**Calculated mean nearest-neighbour distance and minimum direct gap of films with (001) faces**

Each row holds one of 12 films with (001) faces, together with its mean nearest-neighbour distance and minimum direct gap. The values come from PBEsol calculations run in the unnamed plane-wave code.

| crystal | crystal structure | film | mean nearest-neighbour distance (Å) | minimum direct gap (eV) |
|---|---|---|---|---|
| ZnSb(001) | Pbca | 8.1 Å | 2.582 | 0.50 |
| Ag2SeO4(001) | Fddd | 9.4 Å | 1.854 | 0.60 |
| RuS2(001) | Pa-3 | 5.6 Å | 2.212 | 0.87 |
| PbTe(001) | rock salt | 19.3 Å | 3.095 | 0.92 |
| BaO(001) | rock salt | 5.5 Å | 2.440 | 2.22 |
| Sr5TeSe4(001) | I4/m | 6.3 Å | 3.063 | 2.26 |
| ZrTiO4(001) | P2/c | 7.6 Å | 1.922 | 2.48 |
| TaInO4(001) | P2/c | 10.3 Å | 1.937 | 2.76 |
| TiO2(001) | Pnma | 13.5 Å | 1.831 | 2.79 |
| LiNbO3(001) | C2/c | 9.8 Å | 1.860 | 2.80 |
| ScVO4(001) | I4_1/a | 5.3 Å | 1.771 | 2.96 |
| ZrSiO4(001) | I4_1/a | 5.2 Å | 1.731 | 4.18 |

- The largest mean nearest-neighbour distance in the table belongs to PbTe(001), at 3.095 Å, and the smallest to ZrSiO4(001), at 1.731 Å.
- On the whole, mean nearest-neighbour distance and minimum direct gap move in opposite directions: where the mean nearest-neighbour distance is larger, the minimum direct gap tends to be smaller.
- Against this tendency, Sr5TeSe4(001) has a larger mean nearest-neighbour distance than Ag2SeO4(001) (3.063 Å against 1.854 Å) but a larger minimum direct gap (2.26 eV against 0.60 eV).